Surface energy and density of states near the Fermi level of films that contain titanium from calculation

Listed below are 8 films that contain titanium with their surface energy and density of states near the Fermi level, all calculated with LDA in SIESTA.

```
crystal        crystal structure   film  surface energy (J/m²)  DOS within 0.2 eV of the Fermi level (states/eV per atom)
TiAl3(100)                I4/mmm  7.6 Å                    2.2                                                      0.734
HfTiN2(11-20)              P-6m2  7.5 Å                    3.4                                                      0.611
Ti2Ag(110)                I4/mmm  4.0 Å                    2.2                                                      1.454
TiMo(100)                   Cmmm  7.9 Å                    3.0                                                      1.163
TiS(11-20)               WC type  8.1 Å                    2.2                                                      0.912
TiWC2(10-10)                R-3m  5.2 Å                    3.9                                                      0.469
TiSi2(001)                  Fddd  4.3 Å                    2.3                                                      0.784
MgTiB4(11-20)             P6/mmm  9.0 Å                    3.9                                                      0.328
```

Density of states near the Fermi level and surface energy tend to move in opposite directions here: where the density of states near the Fermi level is higher, the surface energy is usually lower. For TiMo(100) (density of states near the Fermi level 1.163 states/eV per atom, surface energy 3.0 J/m²) and TiAl3(100) (density of states near the Fermi level 0.734 states/eV per atom, surface energy 2.2 J/m²), the tendency fails: the higher density of states near the Fermi level belongs to TiMo(100), yet its surface energy is higher. Among all entries, Ti2Ag(110) shows the highest density of states near the Fermi level (1.454 states/eV per atom) and MgTiB4(11-20) the lowest (0.328 states/eV per atom).